# Results for crystals that contain tin: formation energy, density and mean nearest-neighbour distance

Using VASP 6.6.1 at the AM05 level, the formation energy, density and mean nearest-neighbour distance were computed for 9 crystals that contain tin, and the table below reports them. While the other values are calculated, the mean atomic mass is simply obtained from the chemical formula.

```json
[
  {"crystal": "In7Au4Sn", "structure": "P-43m", "formation energy (eV/atom)": -0.235, "density (g/cm³)": 10.1, "mean atomic mass (u)": 143, "mean nearest-neighbour distance (Å)": 2.83},
  {"crystal": "ZrSn3Te8", "structure": "R-3m", "formation energy (eV/atom)": -0.256, "density (g/cm³)": 6.4, "mean atomic mass (u)": 122, "mean nearest-neighbour distance (Å)": 2.91},
  {"crystal": "LiSnPb", "structure": "P6_3/mmc", "formation energy (eV/atom)": -0.108, "density (g/cm³)": 7.2, "mean atomic mass (u)": 111, "mean nearest-neighbour distance (Å)": 3.10},
  {"crystal": "SnPb3S4", "structure": "C2/m", "formation energy (eV/atom)": -0.471, "density (g/cm³)": 7.1, "mean atomic mass (u)": 109, "mean nearest-neighbour distance (Å)": 2.91},
  {"crystal": "Ge7Sn", "structure": "Pmm2", "formation energy (eV/atom)": 0.022, "density (g/cm³)": 5.3, "mean atomic mass (u)": 78, "mean nearest-neighbour distance (Å)": 2.49},
  {"crystal": "V2Sn", "structure": "I4/mmm", "formation energy (eV/atom)": -0.133, "density (g/cm³)": 8.0, "mean atomic mass (u)": 74, "mean nearest-neighbour distance (Å)": 2.62},
  {"crystal": "NbV5Sn2", "structure": "P-4m2", "formation energy (eV/atom)": -0.112, "density (g/cm³)": 7.9, "mean atomic mass (u)": 73, "mean nearest-neighbour distance (Å)": 2.49},
  {"crystal": "SnS2", "structure": "Pbcn", "formation energy (eV/atom)": -0.182, "density (g/cm³)": 4.5, "mean atomic mass (u)": 61, "mean nearest-neighbour distance (Å)": 2.53},
  {"crystal": "SnGeSiC", "structure": "P3m1", "formation energy (eV/atom)": 0.396, "density (g/cm³)": 5.2, "mean atomic mass (u)": 58, "mean nearest-neighbour distance (Å)": 2.10}
]
```

The two properties tend to move together: where the mean atomic mass is higher, the mean nearest-neighbour distance is usually larger too. A counterexample appears with In7Au4Sn and LiSnPb: with 143 u against 111 u, In7Au4Sn has the higher mean atomic mass, and still its mean nearest-neighbour distance is smaller, at 2.83 Å compared with 3.10 Å. Looking at the mean nearest-neighbour distance column, LiSnPb stands at the top with 3.10 Å, whereas SnGeSiC, at 2.10 Å, has the smallest mean nearest-neighbour distance of the table.